Outward shift of the neighbours and maximum shift of a host atom in a set of point defects in crystals that contain tin

Here we look at 9 point defects in crystals that contain tin. Their outward shift of the neighbours and maximum shift of a host atom were calculated with GFN1-xTB in tblite and are given in the table.

| crystal | crystal structure | defect | mean outward shift of neighbours (Å) | max. shift of a host atom (Å) |
|---|---|---|---|---|
| Si6Ge9Sn | P3m1 | Si vacancy (site 5 of 6), cell of 47 atoms | -0.32 | 0.6 |
| Si2GeSn | R3m | Sn vacancy, cell of 51 atoms | -0.42 | 0.5 |
| Si5SnC6 | P3m1 | C vacancy (site 4 of 6), cell of 47 atoms | -0.16 | 0.5 |
| Ge2Sn | P3m1 | Ge-on-Sn antisite (site 3 of 4), cell of 36 atoms | -0.19 | 0.2 |
| Si5Ge7Sn2 | Imm2 | Sn-on-Si antisite (site 1 of 3), cell of 28 atoms | 0.19 | 0.2 |
| Si2Ge3Sn | Cm | Ge-on-Sn antisite (site 2 of 2), cell of 24 atoms | -0.13 | 0.2 |
| Si5GeSn2 | R3m | Sn-on-Ge antisite, cell of 32 atoms | 0.12 | 0.2 |
| Si4Ge3Sn | R3m | Si-on-Ge antisite (site 2 of 3), cell of 32 atoms | -0.04 | 0.1 |
| SiGe4Sn | Imm2 | Ge-on-Si antisite, cell of 30 atoms | 0.02 | 0.0 |

On the whole, the maximum shift of a host atom goes down as the outward shift of the neighbours goes up: where the outward shift of the neighbours is larger, the maximum shift of a host atom tends to be smaller. Not every pair fits. The Sn-on-Si antisite in Si5Ge7Sn2 has an outward shift of the neighbours of 0.19 Å and the Si-on-Ge antisite in Si4Ge3Sn one of -0.04 Å, so the outward shift of the neighbours of the Sn-on-Si antisite in Si5Ge7Sn2 is larger, but the maximum shift of a host atom of the Sn-on-Si antisite in Si5Ge7Sn2 is larger: 0.2 Å, compared with 0.1 Å for the Si-on-Ge antisite in Si4Ge3Sn. The Sn-on-Si antisite in Si5Ge7Sn2 has the largest outward shift of the neighbours here, 0.19 Å, while the Sn vacancy in Si2GeSn has the smallest outward shift of the neighbours, -0.42 Å.